### Results for crystals of four elements: density and volume per atom

Using UPET 0.3.1 at the PET-OMAD-S level, we obtain the density and volume per atom of 8 crystals of four elements, listed in the table. We take the mean atomic mass directly from the formula, not from the calculations.

```
crystal,structure,density (g/cm³),mean atomic mass (u),volume per atom (Å³)
AlGaInSb3,Cm,5.21,96.13,30.655
KLiMgTe2,I-4m2,3.61,65.11,29.941
Al12Sb3As8P,Cm,3.79,54.98,24.086
Mg2CdAsP,Pmm2,4.36,53.38,20.345
Ca2ZnCdS4,P4/mmm,3.95,48.27,20.274
AlGaIn2N4,Pm,6.03,47.80,13.171
Al2Ga3SbN6,P3m1,5.42,39.08,11.975
YAlGa2N4,P3m1,5.11,38.92,12.652
```

Crystals with a higher mean atomic mass mostly have a larger volume per atom as well. Al2Ga3SbN6 departs from this tendency. Its mean atomic mass is higher than that of YAlGa2N4 (39.08 u against 38.92 u), but its volume per atom is smaller (11.975 Å³ against 12.652 Å³). For the 3 crystals that contain nitrogen, the mean volume per atom is 12.599 Å³, compared with 25.060 Å³ for the rest.